Cadmium-doped crystals compared by maximum gap near the Fermi level, substitution energy and distance to the site's neighbours

The table below lists the maximum gap near the Fermi level, substitution energy and distance to the site's neighbours of 17 cadmium-doped crystals, as calculated with r2SCAN in the unnamed plane-wave code.

| crystal | crystal structure | defect | max. gap near the Fermi level (eV) | substitution energy (eV) | mean distance to neighbours (Å) |
|---|---|---|---|---|---|
| Cu3PSe4 | Pmn2_1 | Cd-doped, cell of 32 atoms | 0.216 | 0.1 | 2.656 |
| NaSrIn3P4 | P-43m | Cd-doped, cell of 36 atoms | 0.436 | 0.9 | 2.539 |
| ZnCu2GeS4 | I-42m | Cd-doped, cell of 40 atoms | 0.776 | 0.4 | 2.524 |
| AlIn5AsP5 | P3m1 | Cd-doped, cell of 48 atoms | 1.032 | 1.6 | 2.587 |
| ScBiSb2Se6 | – | Cd-doped, sheet, cell of 40 atoms | 1.110 | 3.9 | 3.128 |
| ScTlS2 | P6_3/mmc | Cd-doped, +1% biaxial strain in the (0001) plane, cell of 32 atoms | 1.173 | 5.0 | 2.678 |
| ZnGa2SiAs4 | I-42m | Cd-doped, cell of 40 atoms | 1.230 | 1.3 | 2.584 |
| Sc3In2N5 | R-3m | Cd-doped, cell of 30 atoms | 1.664 | 1.8 | 2.396 |
| InGaZnO4 | R3m | Cd-doped, cell of 49 atoms | 1.673 | 1.0 | 2.172 |
| Mg3Zn2O5 | I4/mmm | Cd-doped, cell of 50 atoms | 2.721 | 4.1 | 2.246 |
| MgSe | zinc blende | Cd-doped, cell of 54 atoms | 3.182 | 1.4 | 2.649 |
| ScSbO4 | I-4 | Cd-doped, cell of 48 atoms | 3.635 | 8.9 | 2.123 |
| Sc2AlInO6 | R3 | Cd-doped, cell of 40 atoms | 3.807 | 7.1 | 2.220 |
| ZrO2 | P4_2/nmc | Cd-doped, cell of 48 atoms | 4.297 | 11.6 | 2.190 |
| KZnF3 | cubic perovskite | Cd-doped, cell of 40 atoms | 4.404 | 0.9 | 2.169 |
| Si2N2O | Cmc2_1 | Cd-doped, cell of 40 atoms | 4.412 | 9.1 | 2.118 |
| SiO2 | P4_12_12 | Cd-doped, cell of 24 atoms | 4.810 | 10.9 | 2.107 |

Of all entries, the distance to the site's neighbours is largest for Cd-doped ScBiSb2Se6 and smallest for Cd-doped SiO2, the values being 3.128 Å and 2.107 Å respectively. Crystals with a larger maximum gap near the Fermi level tend, on the whole, to have a smaller distance to the site's neighbours. One departure from this pattern concerns Cd-doped ScTlS2 and Cd-doped NaSrIn3P4. The maximum gap near the Fermi level of Cd-doped ScTlS2 is larger (1.173 eV against 0.436 eV), while its distance to the site's neighbours is larger (2.678 Å against 2.539 Å). Averaged over the 3 crystals that contain selenium, the distance to the site's neighbours is 2.811 Å. For the others it is 2.332 Å. These are neutral defects. Their energies are referenced to atoms exchanged with the pure elements.